# Comparing mean nearest-neighbour distance and density across crystals of space group Pm that contain silicon

For 10 crystals of space group Pm that contain silicon, the mean nearest-neighbour distance and density were calculated with PET-OMat-S. The calculations were done in UPET 0.3.1. The table shows the results. The calculations did not produce the mean atomic mass. It was worked out from the formula.

| crystal | mean nearest-neighbour distance (Å) | mean atomic mass (u) | density (g/cm³) |
|---|---|---|---|
| ZnGa6SiN8 | 1.9022 | 39 | 5.64 |
| Hf2Si3GeN8 | 1.8046 | 45 | 5.78 |
| Ti2NiMoSi4 | 2.3944 | 45 | 5.26 |
| Ti5NiPd2Si8 | 2.4626 | 46 | 5.24 |
| Si4Ge3Sn | 2.4220 | 56 | 4.00 |
| Ni2PdPtSiGe3 | 2.4034 | 83 | 9.31 |
| Pd3PtSi2Ge2 | 2.4903 | 89 | 9.33 |
| ZrHf3Si4 | 2.5942 | 92 | 8.87 |
| Hf3IrSi4 | 2.5411 | 105 | 10.68 |
| Hf4PtSi3 | 2.6077 | 124 | 11.52 |

The largest mean nearest-neighbour distance in the table belongs to Hf4PtSi3 (2.6077 Å). The smallest mean nearest-neighbour distance belongs to Hf2Si3GeN8 (1.8046 Å). Most crystals with a larger mean nearest-neighbour distance also show a higher mean atomic mass. This does not have to hold for every pair.

One exception can be seen when Ti5NiPd2Si8 is compared with Ni2PdPtSiGe3. Ti5NiPd2Si8 has the larger mean nearest-neighbour distance, 2.4626 Å against 2.4034 Å. But its mean atomic mass is lower, 46 u against 83 u. Ti5NiPd2Si8 has a mean nearest-neighbour distance of 2.4626 Å, and Pd3PtSi2Ge2 has 2.4903 Å. These are nearly the same. Their values of mean atomic mass, 46 u and 89 u, are clearly different.